Computed maximum shift of a host atom, defect formation energy and outward shift of the neighbours of gallium vacancies

Below are calculated maximum shift of a host atom, defect formation energy and outward shift of the neighbours for 9 gallium vacancies. The calculations used PET-OMat-S and ran in UPET 0.3.1.

| crystal | crystal structure | defect | max. shift of a host atom (Å) | defect formation energy (eV) | mean outward shift of neighbours (Å) |
|---|---|---|---|---|---|
| Ga5InAs4P2 | P3m1 | Ga vacancy (site 2 of 5), cell of 35 atoms | 0.2 | 3.254 | -0.17 |
| GaIn2As3 | P3m1 | Ga vacancy, cell of 23 atoms | 0.4 | 2.928 | -0.13 |
| AlGa2As2P | I-4m2 | Ga vacancy, +2% biaxial strain in the (001) plane, cell of 29 atoms | 0.2 | 3.802 | -0.08 |
| AlGa | Pm | Ga vacancy (next to 5 Al and 7 Ga), cell of 31 atoms | 0.2 | 0.242 | -0.07 |
| NaGa4 | I4/mmm | Ga vacancy (4-fold site), cell of 24 atoms | 0.1 | 0.888 | 0.06 |
| Ga2Pt | antifluorite | Ga vacancy, cell of 23 atoms | 0.1 | 0.413 | 0.07 |
| Al2Ga2AsN3 | P3m1 | Ga vacancy (next to 1 N), cell of 31 atoms | 0.4 | -1.918 | 0.16 |
| AlGa4InN6 | Cm | Ga vacancy (site 2 of 4), cell of 35 atoms | 0.2 | 7.121 | 0.20 |
| Al2Ga3InN6 | P3m1 | Ga vacancy (site 3 of 3), cell of 35 atoms | 0.2 | 6.900 | 0.21 |

Knowing the defect formation energy of a crystal in this table tells you little about its outward shift of the neighbours. At the top for outward shift of the neighbours stands the Ga vacancy in Al2Ga3InN6, with 0.21 Å. At the bottom stands the Ga vacancy in Ga5InAs4P2, with -0.17 Å. The 3 crystals that contain nitrogen have a mean outward shift of the neighbours of 0.19 Å. The others average -0.05 Å. Each defect is neutral. Its energy is given for atoms exchanged with the pure elements.